**Elastic constant C12, elastic constant C44, longitudinal speed of sound and Poisson's ratio of crystals that contain lithium: Calculated Values**

For 16 crystals that contain lithium, the elastic constant C12, elastic constant C44, longitudinal speed of sound and Poisson's ratio were calculated with SevenNet-0 using SevenNet, and the table gives the results.

\begin{tabular}{lrrrr}
\hline
crystal & C12 (GPa) & C44 (GPa) & longitudinal speed of sound (km/s) & Poisson's ratio \\
\hline
LiSc2Co (Heusler) & 48.77 & 10 & 4.89 & 0.3910 \\
Cs2LiLaF6 (Fm-3m) & 31.06 & 20 & 3.13 & 0.3720 \\
Sr2LiRuO6 (I4/m) & 60.56 & 30 & 5.19 & 0.3502 \\
LiTaTe2 (P6\_3/mmc) & 44.04 & 19 & 3.08 & 0.3367 \\
Li3Y (Fm-3m) & 18.75 & 11 & 4.26 & 0.3274 \\
LiScF4 (R-3m) & 50.80 & 35 & 5.47 & 0.3122 \\
Li3As (Fm-3m) & 41.01 & 40 & 5.10 & 0.3087 \\
Li3LaBiP (P3m1) & 27.42 & 21 & 3.82 & 0.3055 \\
LiI3O8 (P-4) & 17.85 & 7 & 2.60 & 0.2983 \\
LiInO (P4/mmm) & 33.14 & 19 & 4.26 & 0.2978 \\
LiGd (CsCl type) & 24.91 & 23 & 3.21 & 0.2803 \\
Li7HfO6 (R3) & 47.95 & 51 & 5.87 & 0.2695 \\
Li2TaPO6 (R-3) & 83.47 & 140 & 7.70 & 0.2564 \\
Li3P (Fm-3m) & 33.53 & 58 & 6.33 & 0.2440 \\
Li2Ta2PbO7 (I4/mmm) & 95.86 & 69 & 5.06 & 0.2405 \\
Li2TaBiO6 (R3) & 44.12 & 71 & 4.87 & 0.2239 \\
\hline
\end{tabular}

At 0.3910, the Poisson's ratio of LiSc2Co is the highest in the set, and at 0.2239, that of Li2TaBiO6 is the lowest. Where the Poisson's ratio is higher, the elastic constant C44 is usually lower. The tendency fails for Sr2LiRuO6 and LiI3O8. Although Sr2LiRuO6 has the higher Poisson's ratio, 0.3502 against 0.2983, its elastic constant C44 of 30 GPa is higher than the 7 GPa of LiI3O8. Another case runs against the trend. LiScF4 has a higher Poisson's ratio than LiInO, 0.3122 against 0.2978, but its elastic constant C44 of 35 GPa is higher than the 19 GPa of LiInO. A mean Poisson's ratio of 0.2644 holds for the 4 crystals that contain tantalum. The remaining ones average 0.3131.